The mean nearest-neighbour distance and density of 8 crystals of space group I4/mcm were calculated with SCAN+rVV10, using VASP, and are given in the table. The mean atomic mass column comes from the formula, not from the calculations.

| crystal | mean nearest-neighbour distance (Å) | mean atomic mass (u) | density (g/cm³) |
|---|---|---|---|
| Ti2Ni | 2.5132 | 51.48 | 5.899 |
| CoPb2 | 2.8115 | 157.78 | 13.039 |
| AlGaSe2 | 2.5692 | 63.66 | 4.529 |
| Zr2Ni | 2.6919 | 80.38 | 7.423 |
| PbS2 | 2.4043 | 90.44 | 6.423 |
| SrHfO3 | 2.1692 | 62.82 | 7.782 |
| Hf2Ni | 2.6455 | 138.56 | 13.512 |
| CoSn2 | 2.6993 | 98.78 | 9.245 |

Hf2Ni has the highest density at 13.512 g/cm³. AlGaSe2 has the lowest density at 4.529 g/cm³. Crystals with a higher mean atomic mass mostly have a higher density, with some exceptions. PbS2 and SrHfO3 go against this: PbS2 has the higher mean atomic mass (90.44 u against 62.82 u) but the lower density (6.423 g/cm³ against 7.782 g/cm³). PbS2 is less dense than SrHfO3 despite its heavier atoms. They take up more room: 23.4 Å³ per atom against 13.4 Å³.